Point defects in crystals that contain oxygen: maximum shift of a host atom, defect formation energy, outward shift of the neighbours and maximum gap near the Fermi level

So what's in the table: 10 point defects in crystals that contain oxygen, with maximum shift of a host atom, defect formation energy, outward shift of the neighbours and maximum gap near the Fermi level for each, worked out using LDA in VASP.

| crystal | crystal structure | defect | max. shift of a host atom (Å) | defect formation energy (eV) | mean outward shift of neighbours (Å) | max. gap near the Fermi level (eV) |
|---|---|---|---|---|---|---|
| SiO2 | I-42d | O vacancy, cell of 23 atoms | 0.69 | 5.54 | -0.32 | 5.312 |
| Zn2GeSnO6 | R3 | Ge-on-Sn antisite, cell of 40 atoms | 0.19 | -0.29 | -0.13 | 1.970 |
| Al3GaO6 | R3 | Al-on-Ga antisite, cell of 40 atoms | 0.06 | -3.08 | -0.05 | 5.253 |
| LiAlO2 | R-3m | O vacancy, cell of 27 atoms | 0.06 | 7.49 | 0.01 | 4.256 |
| KLaTi2O6 | P4/mmm | K vacancy, cell of 39 atoms | 0.04 | 4.61 | 0.04 | 1.907 |
| AgTcO4 | I4_1/a | Ag vacancy, cell of 23 atoms | 0.09 | 1.56 | 0.06 | 1.496 |
| SiGeO4 | Pc | Ge-on-Si antisite, cell of 24 atoms | 0.15 | 3.63 | 0.12 | 4.202 |
| RbKSn2O3 | R-3m | Rb vacancy, cell of 27 atoms | 0.12 | 3.06 | 0.12 | 1.008 |
| PbTiO3 | P4mm | Pb vacancy, cell of 29 atoms | 0.54 | 4.35 | 0.19 | 0.810 |
| ZrPbBi2O6 | R3 | Bi vacancy (site 2 of 2), cell of 29 atoms | 0.65 | 3.34 | 0.36 | 0.881 |

Crystals with a larger maximum gap near the Fermi level mostly have a smaller outward shift of the neighbours. It doesn't hold for the O vacancy in LiAlO2 compared with the Ge-on-Sn antisite in Zn2GeSnO6. Its maximum gap near the Fermi level is larger (4.256 eV against 1.970 eV), yet its outward shift of the neighbours, at 0.01 Å, is larger than that of the Ge-on-Sn antisite in Zn2GeSnO6, at -0.13 Å. The largest maximum gap near the Fermi level in the table belongs to the O vacancy in SiO2, at 5.312 eV, and the smallest to the Pb vacancy in PbTiO3, at 0.810 eV. A note on the defects: they are neutral, and the energies assume atoms are exchanged with the pure elements.